Results for crystals of space group I4mm: elastic constant C12 and minimum optical phonon frequency

Calculated values of elastic constant C12 and minimum optical phonon frequency follow for 8 crystals of space group I4mm. Method: PET-OMAD-S. Program: UPET.

```
crystal     C12 (GPa)  min. optical phonon at Γ (cm⁻¹)
Zn4PbSe2S3       30.8                             13.9
SrGa3Pt          42.3                             76.2
SrAuGe3          60.9                             63.5
Cu2AgAuSn2       73.4                             50.2
Ti3NbGe2        138.8                            113.2
AlCuRu          174.6                            195.9
Hf2TiNb2N5      248.7                             77.5
HfTaWC3         260.1                             85.9
```

On the whole, the elastic constant C12 is higher where the minimum optical phonon frequency is higher. SrGa3Pt and Cu2AgAuSn2 are an exception. The minimum optical phonon frequency of SrGa3Pt, 76.2 cm⁻¹, exceeds that of Cu2AgAuSn2, 50.2 cm⁻¹, yet the elastic constant C12 of SrGa3Pt is lower: 42.3 GPa against 73.4 GPa.

Ti3NbGe2 and Hf2TiNb2N5 give one more counter-example. With the higher minimum optical phonon frequency of the two, 113.2 cm⁻¹ against 77.5 cm⁻¹, Ti3NbGe2 still has the lower elastic constant C12: 138.8 GPa against 248.7 GPa. SrGa3Pt and Hf2TiNb2N5 have nearly the same minimum optical phonon frequency (76.2 cm⁻¹ and 77.5 cm⁻¹) but clearly different elastic constant C12: 42.3 GPa against 248.7 GPa. HfTaWC3 has the highest elastic constant C12 in the table, at 260.1 GPa, and Zn4PbSe2S3 the lowest, at 30.8 GPa.